**Comparison of zinc vacancies by calculated maximum shift of a host atom, outward shift of the neighbours and defect formation energy**

The maximum shift of a host atom, outward shift of the neighbours and defect formation energy of 9 zinc vacancies are listed in the table below. All values were calculated with MACE-MPA-0+D3(BJ) in MACE 0.3.16.

\begin{tabular}{lrrrrr}
\hline
crystal & crystal structure & defect & max. shift of a host atom (Å) & mean outward shift of neighbours (Å) & defect formation energy (eV) \\
\hline
ZnGeN2 & R3m & Zn vacancy, −0.8\% biaxial strain in the (0001) plane, cell of 27 atoms & 0.1 & -0.03 & 3.89 \\
Zn2SiO4 & I-42d & Zn vacancy, cell of 27 atoms & 0.1 & 0.05 & 5.89 \\
MgZn2O3 & P-3m1 & Zn vacancy, cell of 23 atoms & 0.1 & 0.10 & 4.03 \\
MgZnO2 & R-3m & Zn vacancy, cell of 27 atoms & 0.1 & 0.12 & 3.97 \\
MgZn4O5 & R3m & Zn vacancy (site 4 of 4), cell of 29 atoms & 0.2 & 0.15 & 5.12 \\
LaZnPO & P4/nmm & Zn vacancy, −2.4\% biaxial strain in the (001) plane, cell of 31 atoms & 0.2 & -0.07 & 1.03 \\
MgZn2Te3 & P3m1 & Zn vacancy (site 1 of 2), cell of 23 atoms & 0.2 & -0.18 & 2.00 \\
MgZnSe2 & P3m1 & Zn vacancy (site 1 of 3), cell of 35 atoms & 0.2 & -0.10 & 3.14 \\
ZnSiO3 & Imm2 & Zn vacancy, cell of 29 atoms & 0.3 & 0.08 & 4.10 \\
\hline
\end{tabular}

Crystals with a larger outward shift of the neighbours tend to have a higher defect formation energy as well. An exception to this tendency is provided by the Zn vacancy in MgZnO2 and the Zn vacancy in Zn2SiO4: the Zn vacancy in MgZnO2 has the larger outward shift of the neighbours of the two (0.12 Å against 0.05 Å), yet its defect formation energy (3.97 eV) is lower than that of the Zn vacancy in Zn2SiO4 (5.89 eV). The defect formation energy is highest for the Zn vacancy in Zn2SiO4 (5.89 eV) and lowest for the Zn vacancy in LaZnPO (1.03 eV). The energies reported are those of neutral defects, for which atoms are exchanged with the pure elements.